Worked example with crystals that contain titanium and their Young's modulus and volume per atom

In this example we computed the Young's modulus and volume per atom of 8 crystals that contain titanium. Every calculation used SevenNet-0+D3(BJ) and was run in SevenNet.

```
crystal             Young's modulus (GPa)  volume per atom (Å³)
Ti2SiGeO8 (Imm2)                   297.34                   9.6
Ti2SiSnO8 (Cmm2)                   273.75                  10.3
TiO2 (I4_1/amd)                    135.32                  11.5
HfTiBr2N2 (P2_1/m)                  62.23                  19.3
HfTiBrN2Cl (Pm)                     61.82                  18.6
Hf2Ti2BrN4Cl3 (Pm)                  59.83                  18.4
ZrTi3S4O4 (Cm)                      38.78                  18.6
ZrTiCl8 (P2)                        17.58                  25.6
```

The highest Young's modulus in the table belonged to Ti2SiGeO8, with 297.34 GPa, and the lowest to ZrTiCl8, with 17.58 GPa. As a rule, a higher Young's modulus went along with a smaller volume per atom in this table. The rule was a tendency, and it had exceptions.

The trend did not hold for every pair. HfTiBr2N2 had the higher Young's modulus (62.23 GPa against 59.83 GPa), yet its volume per atom (19.3 Å³) was larger than that of Hf2Ti2BrN4Cl3 (18.4 Å³). The 4 crystals that contain oxygen had a mean Young's modulus of 186.30 GPa. For the other crystals the mean was 50.36 GPa.